Films with (010) faces, calculated electron affinity, band gap and ionisation energy

In the table, 14 films with (010) faces are given with their electron affinity, band gap and ionisation energy, which were obtained from RPBE calculations in SIESTA. Prior to these calculations, the structures were relaxed with PBEsol.

```
crystal	crystal structure	film	electron affinity (eV)	band gap (eV)	ionisation energy (eV)
ScInN2(010)	Pna2_1	3.5 Å	2.117	2.02	4.1
GeSn2N4(010)	P2_1/m	6.6 Å	5.082	0.46	5.5
HfSnO4(010)	P2_1/m	3.5 Å	4.556	2.96	7.5
YScN2(010)	C2/m	5.0 Å	2.188	0.24	2.4
AgPS3(010)	C2/m	13.5 Å	3.671	1.45	5.1
Sc2AlN3(010)	C2/c	13.9 Å	3.103	0.48	3.6
Si2GeC(010)	Cm	6.8 Å	4.478	0.33	4.8
AlInO3(010)	Cc	6.1 Å	4.115	2.17	6.3
NbGaO4(010)	Cmmm	10.0 Å	5.320	1.65	7.0
Sr2Si(010)	Pnma	10.2 Å	0.996	0.50	1.5
NbVO5(010)	Cm	5.6 Å	4.405	1.79	6.2
ZnGeN2(010)	P2_1/c	6.4 Å	3.924	1.68	5.6
TiO2(010)	P2_1/c	4.9 Å	3.377	2.92	6.3
MgZn3O4(010)	Cm	8.1 Å	3.384	2.03	5.4
```

Among the listed crystals, the electron affinity is largest for NbGaO4(010), at 5.320 eV, and smallest for Sr2Si(010), at 0.996 eV. When the crystals are compared by ionisation energy, those with the higher values are mostly found to have a larger electron affinity too.

This does not hold for every pair. TiO2(010) has a higher ionisation energy than Si2GeC(010) (6.3 eV against 4.8 eV), but a smaller electron affinity (3.377 eV against 4.478 eV). The mean electron affinity is 2.469 eV for the 3 crystals that contain scandium and 3.937 eV for all others.